Calculated band gap and formation energy for crystals that contain indium

All 8 crystals that contain indium in the table were run with PBEsol in GPAW, and the columns give band gap and formation energy.

\begin{tabular}{lrr}
\hline
crystal & band gap (eV) & formation energy (eV/atom) \\
\hline
Al3InSn2O8 (Cm) & 1.240 & -2.155 \\
Cs2In2Br3Cl3 (Fmm2) & 0.754 & -1.437 \\
Al3InAs2P2 (Fmm2) & 1.202 & -0.422 \\
Ga2InAsP2 (Imm2) & 0.641 & -0.289 \\
In4As3P (I2\_12\_12\_1) & 0.000 & -0.208 \\
Ga2In3Sb5 (C2) & 0.000 & -0.101 \\
GaIn5Bi6 (P-4m2) & 0.000 & -0.009 \\
In3Ni3Sn2 (Pmm2) & 0.000 & 0.029 \\
\hline
\end{tabular}

Crystals with a larger band gap mostly have a lower formation energy, though not in every case. Against the tendency, Al3InAs2P2 and Cs2In2Br3Cl3 stand the other way round in formation energy: Al3InAs2P2 has the larger band gap (1.202 eV vs. 0.754 eV), but a formation energy of -0.422 eV/atom, which is higher than -1.437 eV/atom.